The table lists the outward shift of the neighbours and maximum shift of a host atom of 7 point defects in crystals that contain silicon, calculated with PW91 in VASP.

```
crystal    crystal structure                                                    defect  mean outward shift of neighbours (Å)  max. shift of a host atom (Å)
CoSi                   P2_13                              Co vacancy, cell of 31 atoms                                 −0.04                            0.1
NbNiSi          half-Heusler                       Nb-on-Ni antisite, cell of 24 atoms                                  0.09                            0.1
SiGe                wurtzite                              Ge vacancy, cell of 35 atoms                                 −0.22                            0.2
Si4Ge3Sn                Pmm2                Si vacancy (site 1 of 4), cell of 31 atoms                                 −0.16                            0.2
CoNi3Si8               Pm-3m                              Ni vacancy, cell of 23 atoms                                 −0.05                            0.3
Si2GeSnO8               Cmmm  O vacancy (next to 1 O, 2 Si and 1 Sn), cell of 23 atoms                                 −0.22                            0.8
SiSn7                   P3m1                              Si vacancy, cell of 31 atoms                                 −0.43                            1.6
```

The outward shift of the neighbours spans from −0.43 Å for the Si vacancy in SiSn7 to 0.09 Å for the Nb-on-Ni antisite in NbNiSi. Crystals with a larger maximum shift of a host atom tend to have a smaller outward shift of the neighbours. Compared with the Ge vacancy in SiGe, the Ni vacancy in CoNi3Si8 has a larger maximum shift of a host atom, 0.3 Å against 0.2 Å, and nevertheless a larger outward shift of the neighbours, −0.05 Å against −0.22 Å. The 3 crystals that contain tin have a mean outward shift of the neighbours of −0.27 Å, the others one of −0.06 Å.